For 14 crystals of space group R3 that contain germanium, we calculated the band gaps with PBE, using FLEUR MaX-R8.1, and the results are collected in the table below. Before these calculations, the structures had been relaxed with PBEsol. The mean atomic mass listed here is fixed by the formula and is therefore not an outcome of the calculations. It is usual for PBE to give band gaps that are smaller than those found by measurement.

```
crystal     band gap (eV)  mean atomic mass (u)
Mg2SiGeO6           4.748                  24.5
Mg2TiGeO6           3.305                  26.5
ZnCdSiGeO6          2.122                  37.4
MgCdGeSnO6          1.648                  42.4
HfZn2GeO6           3.140                  47.8
Ni4Si3Ge            0.000                  49.0
Co4Si3Ge            0.000                  49.1
Cd2GeSnO6           0.921                  51.2
Co4SiGe3            0.000                  60.2
Co3NiGe4            0.000                  65.8
Ru4Si3Ge            0.191                  70.1
Ru4SiGe3            0.154                  81.3
Ni3PtGe4            0.000                  82.7
Ru4Ge3Pb            0.000                 103.7
```

The 3 crystals that contain magnesium have a mean band gap of 3.234 eV, while the others average 0.593 eV. Crystals with a larger band gap tend to have a lower mean atomic mass. The trend does not hold for Ru4Si3Ge and Ni4Si3Ge. Although the band gap of Ru4Si3Ge, 0.191 eV, is larger than that of Ni4Si3Ge, 0.000 eV, its mean atomic mass is higher, at 70.1 u against 49.0 u. Another case that runs against the trend involves Ru4SiGe3 and Co4Si3Ge. Although the band gap of Ru4SiGe3 is larger (0.154 eV versus 0.000 eV), its mean atomic mass (81.3 u) is higher than that of Co4Si3Ge (49.1 u).